We look at 9 crystals with the rock-salt structure that contain nitrogen. The table gives their density and volume per atom. The values were calculated in the unnamed plane-wave code with r2SCAN. The mean atomic mass was worked out from the formula. It is not a result of the calculations.

```
crystal  density (g/cm³)  volume per atom (Å³)  mean atomic mass (u)
BN                   3.9                   5.3                    12
AlN                  4.1                   8.2                    20
VN                   6.2                   8.6                    32
GaN                  7.4                   9.4                    42
TiN                  5.4                   9.5                    31
NbN                  8.3                  10.7                    53
HfN                 13.8                  11.6                    96
ZrN                  7.2                  12.1                    53
YN                   5.8                  14.7                    51
```

HfN has the highest density in the table, 13.8 g/cm³. The lowest density belongs to BN, with 3.9 g/cm³. Crystals with a higher mean atomic mass mostly have a higher density as well. Not every pair follows the trend. Take ZrN and GaN, with a mean atomic mass of 53 u and 42 u. The density values are 7.2 g/cm³ and 7.4 g/cm³. So the density of ZrN is lower, against the trend.